## Calculated surface energy, mean nearest-neighbour distance and work function of films with (100) faces

For 12 films with (100) faces, the surface energy, mean nearest-neighbour distance and work function were calculated with PBEsol, using VASP 6.6.1, and are collected in the table below.

```
crystal        crystal structure   film  surface energy (J/m²)  mean nearest-neighbour distance (Å)  work function (eV)
Cu2GeSe3(100)               Imm2  8.0 Å                  0.356                                2.350                 5.1
TiNbO4(100)                 Imm2  3.9 Å                  0.501                                1.851                 3.6
TaSiAs(100)               P4/nmm  5.2 Å                  2.235                                2.575                 4.7
YRh2Si2(100)              I4/mmm  4.0 Å                  2.126                                2.430                 4.4
NiPdSiGe(100)             Pmn2_1  5.0 Å                  1.478                                2.315                 4.5
La2CuO4(100)              I4/mmm  7.9 Å                  1.076                                2.133                 4.6
TaWO4(100)                  Cmmm  3.5 Å                  1.381                                1.954                 6.1
InAu2Sn(100)              Pmn2_1  6.1 Å                  0.773                                2.752                 4.4
Al2NiCu(100)                Imm2  5.5 Å                  1.545                                2.376                 4.0
TiSi(100)                   Cmmm  7.2 Å                  1.748                                2.615                 3.9
RuS2(100)                   Pnnm  9.0 Å                  2.002                                2.194                 5.0
ZrWTe8(100)                 P422  6.5 Å                  0.223                                2.824                 4.7
```

The mean nearest-neighbour distance ranges from 1.851 Å for TiNbO4(100) to 2.824 Å for ZrWTe8(100). No clear connection between the mean nearest-neighbour distance and the work function can be read from this table. Cu2GeSe3(100) and Al2NiCu(100) almost share a mean nearest-neighbour distance (2.350 Å, 2.376 Å), while their work function values, 5.1 eV and 4.0 eV, lie clearly apart.